Here 6 crystals of space group P-6m2 that contain fluorine are set side by side by their effective electron mass, density and band gap. Every value was computed with PBEsol using VASP.

```
crystal	electron mass (mₑ)	density (g/cm³)	band gap (eV)
Y2Cl3F3	0.99	4.3	4.12
RbCaCO3F	0.56	3.3	4.39
NaSrCO3F	0.67	2.9	3.55
RbZnCO3F	0.37	4.1	0.99
KSrCO3F	0.61	3.1	4.16
RbSrCO3F	0.56	3.6	4.22
```

The highest density in the table belongs to Y2Cl3F3, at 4.3 g/cm³, while NaSrCO3F sits at the other end with 2.9 g/cm³. Comparing the band gap with the density reveals no obvious pattern among these crystals. Going down the group for one element while the rest stays fixed pushes the density upwards without interruption: NaSrCO3F 2.9 g/cm³, KSrCO3F 3.1 g/cm³, RbSrCO3F 3.6 g/cm³. It is worth keeping in mind that such calculations do not reveal whether every one of these crystals can be synthesised. Some are known only as theoretical structures.